Density of states near the Fermi level, maximum atomic spin moment and work function for films with (110) faces

The following 12 films with (110) faces are listed with their density of states near the Fermi level, maximum atomic spin moment and work function, as calculated in SIESTA with PBE. Geometry relaxation was done separately, with PBEsol.

| crystal | crystal structure | film | DOS within 0.2 eV of the Fermi level (states/eV per atom) | max. spin moment of an atom (μB) | work function (eV) |
|---|---|---|---|---|---|
| Ni(110) | fcc | 6.1 Å | 1.706 | 0.766 | 4.2 |
| FeRu2Sn(110) | Heusler | 4.3 Å | 1.397 | 2.786 | 4.4 |
| CoPt(110) | P4/mmm | 9.4 Å | 1.391 | 2.022 | 4.9 |
| TiNi2W(110) | P4/mmm | 5.6 Å | 1.103 | 0.561 | 3.6 |
| Fe(110) | bcc | 17.7 Å | 0.991 | 2.610 | 4.6 |
| Mn2ZnAl(110) | P4/mmm | 7.7 Å | 0.847 | 3.152 | 4.1 |
| FePt2Mo(110) | P4/mmm | 3.8 Å | 0.847 | 3.094 | 4.5 |
| TiAg2Au(110) | P4/mmm | 7.1 Å | 0.797 | 1.197 | 4.3 |
| AlFeCo2(110) | Heusler | 8.0 Å | 0.722 | 2.842 | 4.5 |
| MnGa(110) | P4/mmm | 9.4 Å | 0.670 | 3.186 | 4.4 |
| Mn2ZnNi(110) | P4/mmm | 6.1 Å | 0.537 | 3.780 | 4.2 |
| FeCo2Ge(110) | Heusler | 8.0 Å | 0.521 | 3.019 | 4.5 |

The density of states near the Fermi level of Ni(110), 1.706 states/eV per atom, is the highest in the table. That of FeCo2Ge(110), 0.521 states/eV per atom, is the lowest. Crystals with a higher density of states near the Fermi level mostly have a smaller maximum atomic spin moment. FeRu2Sn(110) and TiAg2Au(110) depart from this. The density of states near the Fermi level of FeRu2Sn(110) is higher (1.397 states/eV per atom against 0.797 states/eV per atom), but its maximum atomic spin moment is larger (2.786 μB against 1.197 μB). The 3 crystals that contain manganese have a mean density of states near the Fermi level of 0.685 states/eV per atom, the others one of 1.053 states/eV per atom.